# Calculated volumes per atom of crystals of space group C2/c

Calculations with PBE in VASP were carried out for 12 crystals of space group C2/c, and the resulting volumes per atom are collected below. Unlike the other values, the mean atomic mass was not calculated but taken from the formula.

| crystal | volume per atom (Å³) | mean atomic mass (u) |
|---|---|---|
| NaI | 34.84 | 75 |
| NbC2 | 13.98 | 39 |
| B4C | 6.62 | 11 |
| Mg5Se2 | 22.10 | 40 |
| Sr | 54.70 | 88 |
| CsCuS2 | 27.64 | 65 |
| Na | 37.98 | 23 |
| I | 51.32 | 127 |
| InSbO2 | 19.41 | 67 |
| BaH4Br2O2 | 16.62 | 37 |
| SbP2 | 24.19 | 61 |
| MgSnO2 | 16.35 | 44 |

The mean atomic mass and the volume per atom tend to rise together, with a higher mean atomic mass usually accompanied by a larger volume per atom. The tendency does not hold for InSbO2 compared with Na. With mean atomic mass values of 67 u and 23 u, their volumes per atom are 19.41 Å³ and 37.98 Å³, so the volume per atom of InSbO2 is smaller. The volume per atom is largest for Sr, with 54.70 Å³, and smallest for B4C, with 6.62 Å³.